Distance to the site's neighbours, substitution energy and change in volume per atom for a set of point defects in crystals that contain sulfur

Listed below are 12 point defects in crystals that contain sulfur with their distance to the site's neighbours, substitution energy and change in volume per atom. These are calculated values, obtained with r2SCAN in the unnamed plane-wave code.

| crystal | crystal structure | defect | mean distance to neighbours (Å) | substitution energy (eV) | change in volume (%) |
|---|---|---|---|---|---|
| ZnCdSeS | R3m | B-doped, cell of 32 atoms | 1.9650 | 3.7 | 2.60 |
| HgS | zinc blende | Pb-doped, cell of 32 atoms | 2.8102 | -0.3 | 1.88 |
| ZnAg2SiS4 | Pc | Hg-doped, cell of 32 atoms | 2.5429 | 1.6 | 1.82 |
| GeSnSeS3 | P1 | Cl-doped, cell of 36 atoms | 2.6401 | 0.2 | 1.59 |
| Hg3TeS2 | P3m1 | In-doped, cell of 24 atoms | 2.6205 | -0.7 | 0.94 |
| Cu2S | Cmcm | As-doped, cell of 24 atoms | 2.3181 | 1.2 | 0.70 |
| Mg2InAgS4 | I-42m | Ga-doped, cell of 40 atoms | 2.4325 | 3.0 | 0.35 |
| AlCu2BS4 | I-4 | Zn-doped, cell of 32 atoms | 2.3007 | 1.4 | 0.33 |
| Cu2GeTeS2 | Imm2 | P-doped, cell of 30 atoms | 2.2481 | 1.0 | -0.03 |
| ReMoTe2S2 | Imm2 | Cl-doped, cell of 24 atoms | 2.3981 | 0.6 | -0.26 |
| Zn3HgS4 | P-4m2 | Cu-doped, +1.2% biaxial strain in the (001) plane, cell of 32 atoms | 2.3021 | 0.3 | -1.96 |
| ZnS | R3m | C-doped, cell of 40 atoms | 2.0640 | 6.3 | -2.00 |

Of the crystals in the table, C-doped ZnS has the highest substitution energy, at 6.3 eV, and In-doped Hg3TeS2 has the lowest substitution energy, at -0.7 eV. There is a general tendency for the distance to the site's neighbours to be smaller where the substitution energy is higher. An exception can be seen in Hg-doped ZnAg2SiS4, whose substitution energy (1.6 eV) is higher than that of Cu-doped Zn3HgS4 (0.3 eV), while its distance to the site's neighbours (2.5429 Å) is larger than that of Cu-doped Zn3HgS4 (2.3021 Å). For clarity, the defects carry no charge, and the energies assume that atoms are exchanged with the pure elements.